### Density and volume per atom of crystals that contain hydrogen

Here we look at 8 crystals that contain hydrogen. Their density and volume per atom, given in the table, come from calculations with PBE carried out in VASP 6.6.1. Unlike the other columns, the mean atomic mass needs no calculation of this kind, since it follows from the formula.

| crystal | structure | mean atomic mass (u) | density (g/cm³) | volume per atom (Å³) |
|---|---|---|---|---|
| MgH2 | Cmc2_1 | 8.77 | 1.49 | 9.8 |
| MgH4 | I4/mmm | 5.67 | 1.53 | 6.1 |
| CaH | NiAs type | 20.54 | 1.96 | 17.4 |
| HfHCl3 | Pc | 57.17 | 2.68 | 35.4 |
| CaInH3 | P6_3/mmc | 31.58 | 3.72 | 14.1 |
| NaMoH4 | P6/mmm | 20.50 | 4.07 | 8.4 |
| BaH | rock salt | 69.17 | 4.59 | 25.0 |
| SnH2 | P4/mmm | 40.24 | 5.62 | 11.9 |

There is a general tendency for the volume per atom to be larger in crystals whose mean atomic mass is higher, even if not every pair follows it. SnH2 and CaH go against this tendency. SnH2 has the higher mean atomic mass (40.24 u against 20.54 u), yet its volume per atom is smaller: 11.9 Å³ against 17.4 Å³.